**Table of mean nearest-neighbour distance and density of states near the Fermi level for crystals that contain nitrogen**

This table holds 12 crystals that contain nitrogen. Each row gives the mean nearest-neighbour distance and density of states near the Fermi level, calculated with r2SCAN in GPAW.

```
crystal,structure,mean nearest-neighbour distance (Å),DOS within 0.2 eV of the Fermi level (states/eV per atom)
TiAlCN,R3m,2.07,0.03
RuMoCN,P3m1,2.10,0.51
VMoN2,P3m1,2.10,0.41
TaNb2N3,I4/mmm,2.16,0.42
NbMo3N4,P-6m2,2.17,0.33
ZrHf3TiN5,Imm2,2.23,0.33
Hf3TiN4,Cmmm,2.23,0.35
Hf4CN3,I4/mmm,2.26,0.24
Hf4CN3,Pm-3m,2.28,0.26
Ti4Mo2CN,P-3m1,2.29,0.83
ZrHfCN,Cm,2.29,0.22
Mg2AuN,R3m,2.30,0.12
```

The mean nearest-neighbour distance neither rises nor falls in any clear way with the density of states near the Fermi level here. Mg2AuN has the largest mean nearest-neighbour distance in the table, at 2.30 Å. TiAlCN has the smallest, at 2.07 Å.

These calculations do not show whether all of these crystals can be made. Some of them exist only on paper.